Listed below are the calculated minimum direct gaps of 13 crystals that contain fluorine. The calculations were done with WC in GPAW. Before these calculations, the structures were relaxed with a different method, PBE. The mean atomic mass is given for reference. It depends only on the formula and was not computed.

```
crystal     structure  minimum direct gap (eV)  mean atomic mass (u)
CaMgF4         P4/mmm                     6.18                  23.4
RbBe2BO3F2        R32                     6.01                  22.3
KSrCO3F         P-6m2                     4.21                  29.4
KTlF4          I4/mcm                     2.30                  53.2
SnF2         P4_12_12                     3.79                  52.2
KInF4          I4/mcm                     3.21                  38.3
RbHg2BO3F2        R32                     1.81                  64.8
MgF2           rutile                     6.77                  20.8
KGaF4          I4/mcm                     4.62                  30.8
NaLiAs2F12       R-3m                     4.84                  25.5
K2NaScF6       P4/mmm                     4.94                  26.0
KAuF4          I4/mcm                     2.36                  52.0
BiF3             Pnma                     4.40                  66.5
```

At the two ends of the range in minimum direct gap are MgF2, with 6.77 eV, and RbHg2BO3F2, with 1.81 eV. In most cases, a higher mean atomic mass goes together with a smaller minimum direct gap. A comparison of BiF3 with KAuF4 runs against this tendency: BiF3 has a higher mean atomic mass (66.5 u against 52.0 u), and yet its minimum direct gap, 4.40 eV, is larger than the 2.36 eV of KAuF4.

Whether all of these crystals can be made is not something these calculations show, and some exist only on paper.